Values of maximum shift of a host atom and density of states near the Fermi level for point defects in crystals that contain sulfur

The following table covers 9 point defects in crystals that contain sulfur. It shows their calculated maximum shift of a host atom and density of states near the Fermi level, obtained with PBEsol in the unnamed code.

| crystal | crystal structure | defect | max. shift of a host atom (Å) | DOS within 0.4 eV of the Fermi level (states/eV per atom) |
|---|---|---|---|---|
| CoS2 | Pa-3 | Co vacancy, cell of 23 atoms | 0.07 | 0.542 |
| Pt2TeSe2S | Cm | Te vacancy, cell of 35 atoms | 0.12 | 0.313 |
| NbW2Se3S3 | – | Se vacancy (next to 3 W), sheet, cell of 26 atoms | 0.15 | 0.361 |
| LaCrAsS | P4/nmm | La vacancy, cell of 31 atoms | 0.15 | 0.460 |
| BaMo6S8 | R-3 | Mo vacancy, cell of 29 atoms | 0.17 | 0.462 |
| Ni3S4 | Fd-3m | S-on-Ni antisite (4-fold site), cell of 28 atoms | 0.29 | 0.533 |
| CuAsS | Pnma | Cu-on-S antisite, cell of 24 atoms | 0.30 | 0.183 |
| In2Co3S2 | R-3m | In-on-Co antisite, cell of 28 atoms | 0.54 | 0.548 |
| Re3MoTe4S4 | R3m | Re interstitial, cell of 49 atoms | 1.31 | 0.210 |

Put the maximum shift of a host atom column next to the density of states near the Fermi level column and no pattern appears. In this set there is no clear link between them. For the maximum shift of a host atom, the two ends of the range are the Re interstitial in Re3MoTe4S4 and the Co vacancy in CoS2. The Re interstitial in Re3MoTe4S4 sits at the top with 1.31 Å, and the Co vacancy in CoS2 sits at the bottom with 0.07 Å.